A table of formation energy, mean nearest-neighbour distance and density for crystals that contain silicon

We calculated the formation energy, mean nearest-neighbour distance and density of 13 crystals that contain silicon with LDA, using SIESTA 5.4.2, and collect the results here. Unlike the other columns, the mean atomic mass is taken from the formula rather than calculated.

```
crystal              mean atomic mass (u)  formation energy (eV/atom)  mean nearest-neighbour distance (Å)  density (g/cm³)
Ti2PdPtSiGe (P-4m2)                  83.0                     -0.8084                                2.514              8.3
TaWMoSi6 (Cm)                        69.9                     -0.5092                                2.605              8.6
Si3Ge2PbC2 (Cm)                      57.6                      0.3448                                2.097              5.4
NiSiGe (P6_3/mmc)                    53.1                      0.3697                                2.487              6.6
Li2CdSi (Heusler)                    38.6                     -0.2087                                2.673              4.4
In4Si2GeSnO14 (Cm)                   42.3                     -2.1745                                1.799              5.6
HfSiC2 (Pmm2)                        57.6                      0.3752                                1.819              8.0
CdCu2SiTe4 (I-42m)                   97.2                     -0.0058                                2.572              6.0
Si6GeSnO16 (C2/m)                    25.7                     -2.8578                                1.784              5.1
Ca4SiI2Br2 (P-42m)                   66.9                     -1.3667                                2.931              3.1
SiGe5Sn2 (P3m1)                      78.6                      0.0739                                2.492              5.2
NiPtSi2 (Pmc2_1)                     77.5                     -0.6401                                2.302              9.8
Ti3MoSi4 (Pmmm)                      44.0                     -0.5233                                2.547              5.3
```

Across the table, the mean atomic mass does not follow the formation energy in any obvious way. The formation energy spans from -2.8578 eV/atom for Si6GeSnO16 to 0.3752 eV/atom for HfSiC2.